This table collects calculated substitution energy and density of states near the Fermi level for 11 tantalum-doped crystals, obtained with PBEsol as implemented in VASP.

| crystal | crystal structure | defect | substitution energy (eV) | DOS within 0.4 eV of the Fermi level (states/eV per atom) |
|---|---|---|---|---|
| Hf2CO | R-3m | Ta-doped, cell of 28 atoms | 1.40 | 0.28 |
| Au | bcc | Ta-doped, cell of 32 atoms | 0.05 | 0.31 |
| Zr3VC4 | Pm-3m | Ta-doped, cell of 32 atoms | −1.63 | 0.35 |
| NbC | I4/mmm | Ta-doped, −0.8% biaxial strain in the (001) plane, cell of 32 atoms | −0.09 | 0.35 |
| W | Pm-3n | Ta-doped, cell of 32 atoms | 0.11 | 0.43 |
| TiAl2 | Cmmm | Ta-doped, cell of 36 atoms | 0.49 | 0.47 |
| ZrHfMo4 | F-43m | Ta-doped, cell of 24 atoms | 0.48 | 0.59 |
| NbNi3 | Pmmn | Ta-doped, cell of 32 atoms | −0.18 | 0.65 |
| TiNbAl5Cu | P4/mmm | Ta-doped, cell of 32 atoms | 0.33 | 0.70 |
| ThCr2Si2 | I4/mmm | Ta-doped, cell of 25 atoms | 2.60 | 0.84 |
| Ti3Cu | Cu3Au type | Ta-doped, cell of 32 atoms | 0.11 | 1.42 |

No clear connection between density of states near the Fermi level and substitution energy appears in these data. The substitution energy ranges from −1.63 eV for Ta-doped Zr3VC4 to 2.60 eV for Ta-doped ThCr2Si2.

Only neutral defects are considered. The energies take the pure elements as the source and sink of exchanged atoms.